# Crystals that contain aluminium: density, minimum direct gap and volume per atom

Calculations with PBE, run in VASP 6.6.1, supplied the density, minimum direct gap and volume per atom of the 18 crystals that contain aluminium collected in the table below. One column stands apart: the mean atomic mass is read off the formula, not obtained from the calculations.

| crystal | structure | mean atomic mass (u) | density (g/cm³) | minimum direct gap (eV) | volume per atom (Å³) |
|---|---|---|---|---|---|
| AlCl3 | Cmcm | 33.3 | 2.26 | 3.10 | 24.5 |
| Al3GaS6 | R3 | 34.3 | 3.20 | 2.08 | 17.8 |
| AlGa2P3 | Cm | 43.2 | 3.44 | 1.46 | 20.9 |
| ScAlGaInS6 | Cm | 44.9 | 3.58 | 1.30 | 20.8 |
| AlGa4P5 | Cm | 46.1 | 3.67 | 1.83 | 20.9 |
| Al5SbAs4 | R3m | 55.6 | 3.72 | 0.64 | 24.8 |
| NbAl3O7 | Cmmm | 26.0 | 4.07 | 1.40 | 10.6 |
| AlIn3P4 | P-43m | 61.9 | 4.13 | 1.07 | 24.9 |
| Sc5Al3N8 | Pm | 26.1 | 4.16 | 0.46 | 10.4 |
| YSc3Al2N6 | C2 | 30.1 | 4.41 | 1.39 | 11.3 |
| Li2AlAgN2 | Pmn2_1 | 29.5 | 4.56 | 0.44 | 10.7 |
| LaScAl2O6 | P3m1 | 33.4 | 4.80 | 2.96 | 11.5 |
| LaNbAl2O7 | Cmcm | 36.2 | 4.94 | 3.41 | 12.2 |
| Al2GaSbN2 | P2_1 | 45.6 | 4.95 | 1.09 | 15.3 |
| SrHfAl2O6 | P-3m1 | 41.6 | 5.63 | 2.85 | 12.3 |
| MgHfAl2O6 | R32 | 35.3 | 6.09 | 3.76 | 9.6 |
| TaNbAl2O8 | I-4 | 38.0 | 6.40 | 3.07 | 9.8 |
| LaAl2BiO6 | Imm2 | 49.8 | 7.41 | 3.30 | 11.2 |

The highest density in the table belongs to LaAl2BiO6, at 7.41 g/cm³, while AlCl3 sits at the other end with 2.26 g/cm³. There is a general trend linking the two properties. Crystals whose density is higher mostly have a volume per atom that is smaller. The trend does not always hold. Al2GaSbN2 has a higher density than NbAl3O7 (4.95 g/cm³ against 4.07 g/cm³), yet its volume per atom is larger: 15.3 Å³ compared with 10.6 Å³. Density is mean atomic mass divided by volume per atom, so a roomier crystal can still be the denser one if its atoms are heavy enough. That is what happens with Al2GaSbN2: its atoms average 45.6 u, while those of NbAl3O7 average 26.0 u.